Exercise: work function and mean nearest-neighbour distance for films with (110) faces

The work function and mean nearest-neighbour distance of 11 films with (110) faces were calculated with PBEsol. The program was VASP. The results are in the table.

| crystal | crystal structure | film | work function (eV) | mean nearest-neighbour distance (Å) |
|---|---|---|---|---|
| CsRb3(110) | Fm-3m | 8.0 Å | 2.183 | 4.764 |
| Al2Cu(110) | Pmmm | 6.5 Å | 4.344 | 2.628 |
| ZrTiSi4(110) | F222 | 6.4 Å | 4.038 | 2.498 |
| NbInNi2(110) | P4/mmm | 8.9 Å | 4.290 | 2.512 |
| BaMg2Tl(110) | Heusler | 5.4 Å | 2.382 | 3.179 |
| Na2HgSn(110) | F-43m | 5.1 Å | 2.694 | 2.969 |
| CeHfN2(110) | – | 7 Å, Ce at the surface | 1.868 | 2.274 |
| MgCu(110) | P4mm | 6.6 Å | 3.952 | 2.560 |
| CdHgPt2Pb2(110) | – | 9 Å, Hg at the surface | 4.419 | 2.768 |
| ZrHfN2(110) | P4/mmm | 6.8 Å | 2.297 | 2.199 |
| Fe2CoPd(110) | P4/mmm | 5.7 Å | 4.870 | 2.429 |

Of all the crystals, Fe2CoPd(110) has the largest work function. It is 4.870 eV. At the other end stands CeHfN2(110), with 1.868 eV. Compare the work function with the mean nearest-neighbour distance. No clear pattern appears.